Calculations with PET-MAD-S 1.6 in UPET 0.3.1 gave the transverse speed of sound, longitudinal speed of sound and maximum zone-centre phonon frequency without LO shift of the 19 crystals of two elements in this table.

| crystal | structure | transverse speed of sound (km/s) | longitudinal speed of sound (km/s) | max. phonon at Γ, no LO shift (cm⁻¹) |
|---|---|---|---|---|
| SnO2 | rutile | 3.8 | 6.943 | 760 |
| TaC | rock salt | 3.1 | 5.544 | 513 |
| WN | WC type | 2.9 | 5.712 | 443 |
| V5Al | Cmmm | 3.2 | 6.325 | 392 |
| Ta3Al5 | Pmmm | 3.2 | 5.376 | 364 |
| Cu3W4 | P6/mmm | 2.3 | 4.616 | 349 |
| LuN | rock salt | 3.6 | 5.542 | 322 |
| Th3Al2 | P4/mbm | 1.5 | 3.065 | 306 |
| Li2La | P6/mmm | 1.7 | 3.133 | 302 |
| NbW3 | Ama2 | 2.6 | 4.724 | 278 |
| Ge7Pb | Pmm2 | 2.3 | 4.026 | 274 |
| SnP | I4mm | 2.6 | 4.558 | 271 |
| CuTe | zinc blende | 1.5 | 3.619 | 191 |
| AgMo | Cmmm | 2.1 | 4.565 | 184 |
| Hf2W | Cmmm | 1.5 | 3.231 | 161 |
| LaPd3 | Cu3Au type | 2.1 | 3.989 | 149 |
| YHf2 | R-3m | 2.1 | 3.471 | 135 |
| In2Pt | antifluorite | 1.4 | 3.313 | 132 |
| InAs | rock salt | 2.1 | 3.848 | 105 |

Where the transverse speed of sound is higher, the maximum zone-centre phonon frequency without LO shift tends to be higher as well. An exception: AgMo has a higher transverse speed of sound than Th3Al2 (2.1 km/s against 1.5 km/s), and still its maximum zone-centre phonon frequency without LO shift of 184 cm⁻¹ is lower than that of Th3Al2, 306 cm⁻¹. Of these, SnO2 has the highest maximum zone-centre phonon frequency without LO shift (760 cm⁻¹) and InAs the lowest maximum zone-centre phonon frequency without LO shift (105 cm⁻¹).